### A table of density of states near the Fermi level, lattice parameter a and formation energy for crystals of space group Pmmm that contain silicon

Here we look at 7 crystals of space group Pmmm that contain silicon. For each one, PBEsol calculations in the unnamed code gave the density of states near the Fermi level, lattice parameter a and formation energy shown in the table.

```
crystal     DOS within 0.2 eV of the Fermi level (states/eV per atom)  a (Å)  formation energy (eV/atom)
Ti3VSi4                                                         0.626   3.50                      −0.553
TaCoSi2                                                         0.662   3.51                      −0.304
Ti3TaSi4                                                        0.580   3.55                      −0.540
HfTi3Si4                                                        0.531   3.67                      −0.583
HfTaSi2                                                         0.499   3.68                      −0.405
ZrHf2NbSi4                                                      0.516   3.78                      −0.520
Zr3HfSi4                                                        0.453   3.88                      −0.616
```

Where the density of states near the Fermi level is higher, the lattice parameter a is usually smaller. An exception is TaCoSi2: its density of states near the Fermi level is higher than that of Ti3VSi4 (0.662 states/eV per atom against 0.626 states/eV per atom), yet its lattice parameter a is larger (3.51 Å against 3.50 Å). Mean lattice parameter a: 3.75 Å for the 4 crystals that contain hafnium, 3.52 Å for all others.